Calculated values of effective hole mass, band gap and effective electron mass: crystals of four elements

The table lists the effective hole mass, band gap and effective electron mass of 8 crystals of four elements, calculated with PBE in CP2K 2026.2. Before these calculations, the structures had been relaxed using r2SCAN+rVV10. The mean atomic mass column is derived from the formula, not from the calculations.

```json
[
  {"crystal": "MgCdPb2O4", "structure": "I4mm", "mean atomic mass (u)": 77, "hole mass (mₑ)": 1.1, "band gap (eV)": 0.3, "electron mass (mₑ)": 0.3},
  {"crystal": "SnBiSbTe4", "structure": "C2/m", "mean atomic mass (u)": 137, "hole mass (mₑ)": 0.1, "band gap (eV)": 0.4, "electron mass (mₑ)": 0.1},
  {"crystal": "Ca2TaBiO6", "structure": "Pmm2", "mean atomic mass (u)": 57, "hole mass (mₑ)": 1.1, "band gap (eV)": 1.4, "electron mass (mₑ)": 2.0},
  {"crystal": "MgCd2Pb3O6", "structure": "Imm2", "mean atomic mass (u)": 81, "hole mass (mₑ)": 1.0, "band gap (eV)": 0.3, "electron mass (mₑ)": 0.3},
  {"crystal": "GeBiSb3Te7", "structure": "P3m1", "mean atomic mass (u)": 128, "hole mass (mₑ)": 0.1, "band gap (eV)": 0.3, "electron mass (mₑ)": 0.1},
  {"crystal": "PtSn2Se3S3", "structure": "Cm", "mean atomic mass (u)": 85, "hole mass (mₑ)": 0.7, "band gap (eV)": 0.9, "electron mass (mₑ)": 0.7},
  {"crystal": "Mg5CdPb6O12", "structure": "I4mm", "mean atomic mass (u)": 70, "hole mass (mₑ)": 1.1, "band gap (eV)": 1.2, "electron mass (mₑ)": 0.3},
  {"crystal": "TaPb2BiO6", "structure": "Pmm2", "mean atomic mass (u)": 90, "hole mass (mₑ)": 1.3, "band gap (eV)": 1.3, "electron mass (mₑ)": 0.5}
]
```

Crystals with a larger effective electron mass generally have a larger band gap as well, though not without exception. Compare MgCdPb2O4 and SnBiSbTe4: the effective electron mass is larger for MgCdPb2O4 (0.3 mₑ as opposed to 0.1 mₑ), yet the band gap of MgCdPb2O4 is smaller, at 0.3 eV against 0.4 eV. With PBE, calculated band gaps typically fall short of the measured ones. Calculations of this kind do not show whether all of these crystals can be made, and some exist only on paper.